Outward shift of the neighbours, defect formation energy, maximum shift of a host atom and gap between filled and empty levels of selected point defects in crystals that contain aluminium

Using VASP at the PBE level, the outward shift of the neighbours, defect formation energy, maximum shift of a host atom and gap between filled and empty levels were obtained for 9 point defects in crystals that contain aluminium. They are listed below.

| crystal | crystal structure | defect | mean outward shift of neighbours (Å) | defect formation energy (eV) | max. shift of a host atom (Å) | gap between filled and empty levels (eV) |
|---|---|---|---|---|---|---|
| Al3InSb2AsP | Pmm2 | Al-on-In antisite, cell of 32 atoms | -0.14 | -0.4 | 0.14 | 0.48 |
| Al2SiO5 | Pnnm | O vacancy (site 1 of 4), cell of 31 atoms | -0.14 | 5.8 | 0.28 | 4.05 |
| GaAlN2 | P3m1 | Al-on-Ga antisite (site 2 of 3), cell of 48 atoms | -0.05 | -1.9 | 0.06 | 2.51 |
| GaAlSb2 | R3m | Ga-on-Al antisite, cell of 28 atoms | 0.00 | 0.0 | 0.00 | 0.12 |
| Al6GaAs7 | R3m | Ga-on-Al antisite (site 2 of 6), cell of 42 atoms | 0.01 | 0.3 | 0.01 | 1.17 |
| AlGa3Sb2As2 | Pmm2 | As-on-Ga antisite (site 3 of 3), cell of 32 atoms | 0.10 | 1.4 | 0.14 | 0.00 |
| AlN | wurtzite | Al vacancy, −1.5% biaxial strain in the (0001) plane, cell of 35 atoms | 0.18 | 6.4 | 0.24 | 0.41 |
| Al3InO6 | R3 | Al vacancy (site 1 of 3), cell of 39 atoms | 0.19 | 11.2 | 0.22 | 0.00 |
| Sr2TaAlO6 | Fm-3m | Sr-on-Ta antisite, cell of 40 atoms | 0.22 | 10.9 | 0.50 | 0.00 |

Where the gap between filled and empty levels is larger, the outward shift of the neighbours is mostly smaller. The tendency does not hold for the Al-on-Ga antisite in GaAlN2 and the Al-on-In antisite in Al3InSb2AsP. Although the Al-on-Ga antisite in GaAlN2 has the larger gap between filled and empty levels of the two (2.51 eV, 0.48 eV), its outward shift of the neighbours of -0.05 Å is larger than the -0.14 Å of the Al-on-In antisite in Al3InSb2AsP.